Here we look at 15 crystals of four elements. Their volume per atom and band gap on the k-point mesh were calculated with PBE+U in VASP and are given in the table. Zero stands for any gap under 0.1 eV. These calculations say nothing about whether every crystal here can be synthesised. Some of them are known only from calculations.

```
crystal              volume per atom (Å³)  gap on the k-point mesh (eV)
CsCoP3O9 (P1)                       16.92                          3.33
V2TlAgO6 (C2/c)                     16.71                          2.08
V2ZnPb3O9 (P-3m1)                   12.73                          1.73
LiV4Ag3O12 (Cm)                     12.65                          1.60
Fe2Ag2B2O7 (Cc)                     14.67                          1.52
Ba2SrCo3O6 (P6_322)                 18.43                          1.40
K2VZnO4 (Cmc2_1)                    17.71                          1.37
LiMn2Ge3O9 (P-1)                    12.73                          1.35
Na2Ti7V2O19 (C2/m)                  11.92                          1.23
Cs3Mn2O2F7 (C2/c)                   19.58                          1.15
VCoGeO4 (Pnma)                      11.84                          0.70
Sr2CaCr2O6 (I4/mmm)                 13.61                          0.65
Rb2KMn2O4 (Cmcm)                    20.13                          0.00
CrReO3F2 (P2_1/m)                   13.91                          0.00
La3EuAl14Rh2 (Imm2)                 20.88                          0.00
```

Sorting by band gap on the k-point mesh leaves the volume per atom without a clear pattern. The volume per atom spans from 11.84 Å³ for VCoGeO4 to 20.88 Å³ for La3EuAl14Rh2.